This table covers 10 crystals with the wurtzite structure. Its columns show the lattice parameter a and maximum zone-centre phonon frequency without LO shift. Each value is the result of a calculation with SCAN, done in VASP 6.6.1.

| crystal | a (Å) | max. phonon at Γ, no LO shift (cm⁻¹) |
|---|---|---|
| SiC | 3.0712 | 862.97 |
| HgS | 4.1746 | 292.64 |
| GeSn | 4.3207 | 237.02 |
| CdS | 4.1550 | 302.72 |
| BP | 3.1804 | 822.14 |
| AlAs | 3.9993 | 373.99 |
| AgCl | 4.2315 | 233.47 |
| CdTe | 4.6156 | 140.28 |
| GaAs | 3.9933 | 268.08 |
| MgO | 3.2769 | 547.04 |

At the top for maximum zone-centre phonon frequency without LO shift stands SiC, with 862.97 cm⁻¹. At the bottom stands CdTe, with 140.28 cm⁻¹. As a rule, the lattice parameter a goes down as the maximum zone-centre phonon frequency without LO shift goes up. It is a tendency, not a law. CdS and GaAs go against the trend. The maximum zone-centre phonon frequency without LO shift is 302.72 cm⁻¹ for CdS and 268.08 cm⁻¹ for GaAs. But the lattice parameter a is 4.1550 Å for CdS and 3.9933 Å for GaAs, so it is larger for CdS.